Maximum zone-centre phonon frequency without LO shift, Young's modulus and density of crystals of four elements

For 10 crystals of four elements, the maximum zone-centre phonon frequency without LO shift, Young's modulus and density were calculated with PBE using the unnamed plane-wave code, and the results are given below.

| crystal | max. phonon at Γ, no LO shift (cm⁻¹) | Young's modulus (GPa) | density (g/cm³) |
|---|---|---|---|
| Mg3HgSeS3 (P3m1) | 358.2 | 47 | 3.732 |
| Mg2Zn4Se5S (P3m1) | 323.0 | 58 | 4.238 |
| AlIn2As2N (Imm2) | 407.6 | 79 | 5.321 |
| Ca4BiPO (I4mm) | 353.0 | 83 | 3.986 |
| GaInCu2O4 (P-3m1) | 690.7 | 113 | 6.092 |
| Al2GaAsN2 (Imm2) | 639.3 | 170 | 4.453 |
| Hf2Si2PCl (P4mm) | 321.7 | 188 | 7.712 |
| K2TaBiO6 (P4/mmm) | 654.4 | 215 | 6.622 |
| YSc2GaN4 (R3m) | 615.3 | 224 | 5.339 |
| TiNbInC (P-6m2) | 622.0 | 227 | 7.173 |

- As a tendency, the density was higher for crystals with a higher Young's modulus.
- One exception was YSc2GaN4: its Young's modulus was higher than that of Hf2Si2PCl (224 GPa against 188 GPa), yet its density was lower (5.339 g/cm³ against 7.712 g/cm³).
- A similar Young's modulus did not mean a similar density: YSc2GaN4 and TiNbInC had 224 GPa and 227 GPa, yet 5.339 g/cm³ and 7.173 g/cm³.